Calculations with optB88-vdW in CP2K 2026.2 were carried out for 13 crystals that contain sulfur. The table gives the resulting band gap and volume per atom.

| crystal | structure | band gap (eV) | volume per atom (Å³) |
|---|---|---|---|
| TaWS4 | Cm | 0.00 | 18.82 |
| Cd2Pb2TeS3 | R3m | 0.60 | 33.91 |
| CdS2 | Pa-3 | 1.13 | 21.89 |
| W4Te3Se2S3 | Pm | 0.00 | 23.65 |
| NbS | NiAs type | 0.00 | 15.77 |
| Al2Cu2SeS3 | C2 | 1.39 | 19.64 |
| SnS2 | R-3m | 0.94 | 23.69 |
| ZrSeS | P2_1/m | 0.57 | 24.65 |
| ReWTe3S | P3m1 | 0.00 | 24.93 |
| ZrHf2S6 | R-3 | 0.97 | 22.46 |
| PtS2 | P6_3/mmc | 0.00 | 18.83 |
| SnSeS | P2_1/m | 0.61 | 25.54 |
| ReSnS4 | P-6m2 | 0.00 | 20.76 |

For the crystals listed, the band gap gives no reliable indication of the volume per atom. Dividing the table into the 3 crystals that contain tungsten and the remainder gives mean band gaps of 0.00 eV and 0.62 eV, respectively. For Cd2Pb2TeS3 and SnSeS, the band gap values of 0.60 eV and 0.61 eV are nearly equal, whereas the volume per atom values of 33.91 Å³ and 25.54 Å³ are not.